Mean nearest-neighbour distance and density in crystals of space group I4_1/amd that contain tin

For 6 crystals of space group I4_1/amd that contain tin, the mean nearest-neighbour distance and density were calculated with LDA using SIESTA 5.4.2, and the results are collected in the following table.

| crystal | mean nearest-neighbour distance (Å) | density (g/cm³) |
|---|---|---|
| Sn | 3.018 | 7.394 |
| AgSn | 3.016 | 9.203 |
| SiSn2 | 2.780 | 6.431 |
| Ge2Sn | 2.544 | 5.517 |
| Si2Sn | 2.449 | 4.014 |
| SnO2 | 2.060 | 6.091 |

The largest mean nearest-neighbour distance in the table belongs to Sn (3.018 Å), while SnO2 has the smallest (2.060 Å). The mean nearest-neighbour distance and the density tend to rise together: most crystals with a larger mean nearest-neighbour distance also have a higher density. Not every pair follows this rule. With 3.018 Å against 3.016 Å, Sn has a larger mean nearest-neighbour distance than AgSn, but its density is lower: 7.394 g/cm³ compared with 9.203 g/cm³.